Listed below are density and maximum zone-centre phonon frequency without LO shift for 7 crystals of space group Fd-3m. None of the values is measured, since all come from MACE-MPA-0 calculations in MACE 0.3.16.

\begin{tabular}{lrr}
\hline
crystal & density (g/cm³) & max. phonon at Γ, no LO shift (cm⁻¹) \\
\hline
AlAu & 10.696 & 229 \\
LiIn & 4.974 & 263 \\
CdNiO2 & 7.369 & 497 \\
Cd2As2O7 & 6.551 & 683 \\
Sn2Sb2O7 & 6.587 & 693 \\
Sc2Sn2O7 & 5.480 & 751 \\
Ta2Zn2O7 & 7.277 & 935 \\
\hline
\end{tabular}

The table shows no clear relation between the maximum zone-centre phonon frequency without LO shift and the density.